### Sheets that contain selenium: calculated ionisation energy, band gap and electron affinity

Using Quantum ESPRESSO 7.5 at the LDA level, we have calculated the ionisation energy, band gap and electron affinity of 9 sheets that contain selenium. The results are collected in the table below. All structures had been optimised with r2SCAN+D3(BJ) before the present calculations.

```
crystal             form  ionisation energy (eV)  band gap (eV)  electron affinity (eV)
WMoSe2S2    single layer                   5.744           1.60                     4.1
WSe2        single layer                   5.406           1.56                     3.8
AlSe            2 layers                   5.176           1.34                     3.8
MoSeS           2 layers                   5.487           1.16                     4.3
NbSeSBr2        2 layers                   5.676           1.03                     4.6
MoSe2           3 layers                   5.280           0.99                     4.3
BiSbSe3     single layer                   5.855           0.57                     5.3
MoTeSe          4 layers                   5.128           0.44                     4.7
Hf2TiSe3S3  single layer                   5.839           0.19                     5.7
```

Across the table, the band gap spans from 0.19 eV in Hf2TiSe3S3 up to 1.60 eV in WMoSe2S2. On the whole, the data show an inverse tendency, with a smaller band gap mostly found alongside a larger electron affinity. WMoSe2S2 and AlSe run counter to this tendency. The electron affinity of WMoSe2S2 (4.1 eV) exceeds that of AlSe (3.8 eV), whereas the band gap of WMoSe2S2 (1.60 eV) is larger than that of AlSe (1.34 eV).